For 7 films with (010) faces that contain germanium, we calculated the density of states near the Fermi level, work function and mean nearest-neighbour distance with PBEsol, using VASP, and collect the results here.

```
crystal          crystal structure    film  DOS within 0.2 eV of the Fermi level (states/eV per atom)  work function (eV)  mean nearest-neighbour distance (Å)
Pt2SiGe(010)                P2_1/m   7.3 Å                                                        0.4               4.814                                 2.40
Si2GeSnC2(010)                  Cm   5.2 Å                                                        0.4               5.006                                 1.98
Si2GeSn(010)                    Cm  10.3 Å                                                        0.4               4.353                                 2.53
Ni2SiGe(010)                Pmn2_1  10.5 Å                                                        0.4               4.714                                 2.30
PtIrSiGe(010)               P2_1/m   3.6 Å                                                        0.5               4.656                                 2.36
TiNbGe2(010)                  Cmmm   7.0 Å                                                        0.8               4.040                                 2.61
Ti2Ni2SiGe(010)             P2_1/m   7.3 Å                                                        1.0               4.497                                 2.36
```

In this set, the work function is largest for Si2GeSnC2(010) (5.006 eV) and smallest for TiNbGe2(010) (4.040 eV). As the mean nearest-neighbour distance rises, the work function mostly drops, though not in every case. Compare Pt2SiGe(010) and PtIrSiGe(010): Pt2SiGe(010) has the larger mean nearest-neighbour distance, 2.40 Å against 2.36 Å, yet its work function of 4.814 eV is larger than the 4.656 eV found for PtIrSiGe(010).